Table of density and mean nearest-neighbour distance for crystals that contain hafnium

The following density and mean nearest-neighbour distance of 8 crystals that contain hafnium come from calculations I ran in VASP with r2SCAN-L. I did not calculate the mean atomic mass. It follows from the chemical formula.

```
crystal    structure  mean atomic mass (u)  density (g/cm³)  mean nearest-neighbour distance (Å)
HfZn2SnO6         R3                 52.40              7.5                               2.0388
SrHfO3          R-3c                 62.82              7.6                               2.1679
Hf3TiN4         Pmmm                 79.92             11.9                               2.2186
HfTaCN           R3m                 96.36             13.9                               2.2342
ZrHf3N4         Pmmm                 85.34             12.1                               2.2499
Hf3C2N        I4/mmm                 95.58             13.0                               2.2888
HfVCo2        P4/mmm                 86.82             10.3                               2.6333
Hf3VCo4        Im-3m                102.77             11.4                               2.6902
```

The mean nearest-neighbour distance ranges from 2.0388 Å for HfZn2SnO6 to 2.6902 Å for Hf3VCo4. As a rule, a larger mean nearest-neighbour distance goes with a higher mean atomic mass in this table, with some exceptions. HfVCo2 and HfTaCN go against this: HfVCo2 has the larger mean nearest-neighbour distance of the two (2.6333 Å against 2.2342 Å), yet its mean atomic mass is lower (86.82 u against 96.36 u).